Summary of band gaps across crystals of space group I-42m

Calculated band gaps for 9 crystals of space group I-42m are tabulated here. Method: r2SCAN, program: VASP. These calculations use structures previously relaxed with PBEsol. The atomic mass column is taken from the formula and was not calculated.

```json
[
  {"crystal": "CdCu2PbTe4", "mean atomic mass (u)": 119.6, "band gap (eV)": 0.00},
  {"crystal": "Cu2ZnSnSe4", "mean atomic mass (u)": 78.4, "band gap (eV)": 0.00},
  {"crystal": "MnIn2AgSe4", "mean atomic mass (u)": 88.5, "band gap (eV)": 0.00},
  {"crystal": "Zn2Al2Pd5Pt7", "mean atomic mass (u)": 130.1, "band gap (eV)": 0.00},
  {"crystal": "In8As7P", "mean atomic mass (u)": 92.1, "band gap (eV)": 0.24},
  {"crystal": "CaLi2PbO4", "mean atomic mass (u)": 40.6, "band gap (eV)": 2.14},
  {"crystal": "ZrAl2PbO6", "mean atomic mass (u)": 44.8, "band gap (eV)": 2.25},
  {"crystal": "Ba6SiSnO10", "mean atomic mass (u)": 62.8, "band gap (eV)": 2.28},
  {"crystal": "K3TaO8", "mean atomic mass (u)": 35.5, "band gap (eV)": 3.88}
]
```

Of the entries, 4 contain oxygen. Their band gap averages 2.64 eV, that of the others 0.05 eV. Crystals with a larger band gap mostly have a lower mean atomic mass. The comparison between In8As7P and Cu2ZnSnSe4 breaks the pattern. The band gap is 0.24 eV for In8As7P and 0.00 eV for Cu2ZnSnSe4, but the mean atomic mass of In8As7P, 92.1 u, is higher than the 78.4 u found for Cu2ZnSnSe4. Likewise, Ba6SiSnO10 has a larger band gap than CaLi2PbO4 (2.28 eV against 2.14 eV) while its mean atomic mass (62.8 u) is higher than that of CaLi2PbO4 (40.6 u).